## Mean nearest-neighbour distance and density of crystals with the rock-salt structure that contain tellurium

We calculate the mean nearest-neighbour distance and density of 10 crystals with the rock-salt structure that contain tellurium with SevenNet-0, running SevenNet 0.13.0, and collect the results in this table. The mean atomic mass column needs only the formula of each crystal, not a calculation.

```
crystal  mean nearest-neighbour distance (Å)  mean atomic mass (u)  density (g/cm³)
SrTe                                    3.36                107.61             4.69
PbTe                                    3.28                167.40             7.85
LaTe                                    3.24                133.25             6.48
SnTe                                    3.20                123.16             6.21
YbTe                                    3.17                150.32             7.83
InTe                                    3.15                121.21             6.42
CdTe                                    3.07                120.00             6.88
GeTe                                    3.00                100.11             6.13
MgTe                                    2.99                 75.95             4.73
TiTe                                    2.80                 87.73             6.67
```

SrTe has the largest mean nearest-neighbour distance in the table, at 3.36 Å, and TiTe has the smallest, at 2.80 Å. In most cases, a crystal whose mean atomic mass is higher also has a larger mean nearest-neighbour distance. YbTe and SrTe run against this tendency: YbTe has the higher mean atomic mass (150.32 u against 107.61 u), yet its mean nearest-neighbour distance is smaller (3.17 Å against 3.36 Å). The series GeTe 3.00 Å, SnTe 3.20 Å, PbTe 3.28 Å replaces one element by the next one down its group, and the mean nearest-neighbour distance grows at every step.